This table collects 11 crystals of space group R3 that contain tin together with their density, formation energy and mean nearest-neighbour distance. The values come from calculations with PBEsol, run in VASP.

| crystal | density (g/cm³) | formation energy (eV/atom) | mean nearest-neighbour distance (Å) |
|---|---|---|---|
| Al2GeSnO6 | 5.530 | -2.160 | 1.939 |
| CdCo2SnO6 | 7.045 | -1.219 | 1.942 |
| MgHgGeSnO6 | 7.451 | -1.682 | 1.981 |
| ZnCuSn2O6 | 6.829 | -1.377 | 2.024 |
| TiCd2SnO6 | 6.508 | -1.917 | 2.025 |
| LiInSn2O6 | 6.309 | -1.790 | 2.057 |
| SrZnSn2O6 | 6.279 | -1.943 | 2.090 |
| Ru4Ge3Sn | 10.363 | -0.217 | 2.492 |
| Ru4GeSn3 | 10.655 | -0.100 | 2.560 |
| Fe3RuSn4 | 9.642 | 0.075 | 2.603 |
| Cd3Au9Sn2Pb | 13.504 | -0.101 | 2.771 |

There is a tendency here: a higher formation energy usually goes along with a higher density. Fe3RuSn4 and Cd3Au9Sn2Pb go against this. With 0.075 eV/atom, Fe3RuSn4 has the higher formation energy (for Cd3Au9Sn2Pb it is -0.101 eV/atom), but the density of Fe3RuSn4, 9.642 g/cm³, is lower than that of Cd3Au9Sn2Pb, 13.504 g/cm³. The 7 crystals that contain oxygen have a mean formation energy of -1.727 eV/atom. For the others, the mean is -0.086 eV/atom. The highest formation energy belongs to Fe3RuSn4 (0.075 eV/atom), and the lowest to Al2GeSnO6 (-2.160 eV/atom).